For this part of the report, 14 crystals that contain yttrium were calculated with MACE-MPA-0 in MACE 0.3.16, and their elastic constant C44, elastic constant C33, bulk modulus and volume per atom are given in the table.

```
crystal              C44 (GPa)  C33 (GPa)  bulk modulus (GPa)  volume per atom (Å³)
Y2Sc3N5 (I4/mmm)           149        349              181.33                 12.96
YSc4InN6 (P4mm)            140        267              172.34                 12.41
YScAl2O6 (P4/mmm)          103        382              202.61                  9.91
Y2AlCoO6 (P-6m2)           101        229              157.92                 12.38
YSc2InN4 (R-3m)             94        293              175.08                 12.74
YAlCo3Si (P6_3/mmc)         82        242              142.58                 14.13
KYCo2O6 (P4/mmm)            79        284              142.40                 11.04
YSc2Ga2N5 (R3m)             78        353              179.46                 11.33
Y4GaN5 (R-3m)               72        302              154.76                 13.74
YTaNi2Sn2 (R3m)             57        170              114.43                 19.62
Y3Zn2Ag (P4/mmm)            41         88               59.55                 23.38
LaYBr3Cl3 (P-6)             26         70               25.84                 28.21
Y4P2O3 (P-6m2)              26        180              105.00                 18.53
YGaCu2O4 (P-3m1)            18        313              117.18                 13.83
```

I found that a higher bulk modulus usually went together with a higher elastic constant C33. This did not hold for YSc4InN6 and YGaCu2O4. The bulk modulus of YSc4InN6 was higher, 172.34 GPa against 117.18 GPa, yet its elastic constant C33 was lower, 267 GPa against 313 GPa. Y2AlCoO6 and KYCo2O6 likewise went against the tendency. In our results Y2AlCoO6 showed the higher bulk modulus (157.92 GPa versus 142.40 GPa) together with a lower elastic constant C33 (229 GPa versus 284 GPa). The 5 crystals that contain scandium had a mean bulk modulus of 182.16 GPa, while the mean for the remaining crystals was 113.30 GPa.